**Calculated ionisation energy, electron affinity and band gap for sheets that contain selenium**

The table lists ionisation energy, electron affinity and band gap for 8 sheets that contain selenium. All values are calculated with LDA in GPAW 26.7.0. The structures used had been relaxed with PBE+D3(BJ).

```
crystal                       form  ionisation energy (eV)  electron affinity (eV)  band gap (eV)
SbAsTe2Se             single layer                   5.118                    4.44            0.7
TiPtSnSe6                 2 layers                   5.564                    5.16            0.4
GaSe          parallel, Se over Se                   5.577                    4.09            1.5
GeSn2Se6                  2 layers                   5.772                    5.60            0.2
GeAsSe                    2 layers                   5.787                    4.26            1.5
Y2Te2Se    turned 180°, Te over Te                   5.875                    5.30            0.6
GaInSeS    turned 180°, Se over Ga                   5.883                    4.92            1.0
SnSe2                     5 layers                   6.032                    5.64            0.4
```

Crystals with a larger band gap mostly have a smaller electron affinity. Y2Te2Se and TiPtSnSe6 go against this. Y2Te2Se has the larger band gap (0.6 eV against 0.4 eV) but a larger electron affinity (5.30 eV against 5.16 eV). For the 3 crystals that contain tin, the mean band gap is 0.3 eV, compared with 1.1 eV for the rest.